Computed mean nearest-neighbour distance, effective hole mass, band gap and effective electron mass of selected crystals that contain aluminium

The following table summarises the mean nearest-neighbour distance, effective hole mass, band gap and effective electron mass of 8 crystals that contain aluminium, each calculated with PBEsol as implemented in VASP.

```json
[
  {"crystal": "YbLaAl2O6", "structure": "P-3m1", "mean nearest-neighbour distance (Å)": 1.9382, "hole mass (mₑ)": 1.7, "band gap (eV)": 3.42, "electron mass (mₑ)": 0.39},
  {"crystal": "AlIn4SbAs2P2", "structure": "C2", "mean nearest-neighbour distance (Å)": 2.5137, "hole mass (mₑ)": 0.1, "band gap (eV)": 0.34, "electron mass (mₑ)": 0.03},
  {"crystal": "Al8Sb7As", "structure": "Fmm2", "mean nearest-neighbour distance (Å)": 2.6070, "hole mass (mₑ)": 0.2, "band gap (eV)": 1.04, "electron mass (mₑ)": 0.22},
  {"crystal": "Al2B3N5", "structure": "R3m", "mean nearest-neighbour distance (Å)": 1.6220, "hole mass (mₑ)": 1.0, "band gap (eV)": 2.56, "electron mass (mₑ)": 0.44},
  {"crystal": "Sc3Al4GaO12", "structure": "R3", "mean nearest-neighbour distance (Å)": 1.9067, "hole mass (mₑ)": 1.1, "band gap (eV)": 4.59, "electron mass (mₑ)": 0.62},
  {"crystal": "AlN", "structure": "Pa-3", "mean nearest-neighbour distance (Å)": 1.8318, "hole mass (mₑ)": 0.8, "band gap (eV)": 2.20, "electron mass (mₑ)": 0.24},
  {"crystal": "Al2CdTe4", "structure": "P-42m", "mean nearest-neighbour distance (Å)": 2.6713, "hole mass (mₑ)": 0.6, "band gap (eV)": 1.43, "electron mass (mₑ)": 0.25},
  {"crystal": "ScAl3Ga4O12", "structure": "R3", "mean nearest-neighbour distance (Å)": 1.9028, "hole mass (mₑ)": 1.9, "band gap (eV)": 4.00, "electron mass (mₑ)": 0.34}
]
```

The effective electron mass is largest for Sc3Al4GaO12 (0.62 mₑ) and smallest for AlIn4SbAs2P2 (0.03 mₑ). Looking down the table, one sees that the effective electron mass mostly follows the band gap: crystals with a larger band gap usually have a larger effective electron mass. A comparison of ScAl3Ga4O12 with Al2B3N5 runs against this tendency: ScAl3Ga4O12 has a larger band gap (4.00 eV against 2.56 eV), and yet its effective electron mass, 0.34 mₑ, is smaller than the 0.44 mₑ of Al2B3N5. Calculated with PBEsol, band gaps usually come out smaller than in measurement.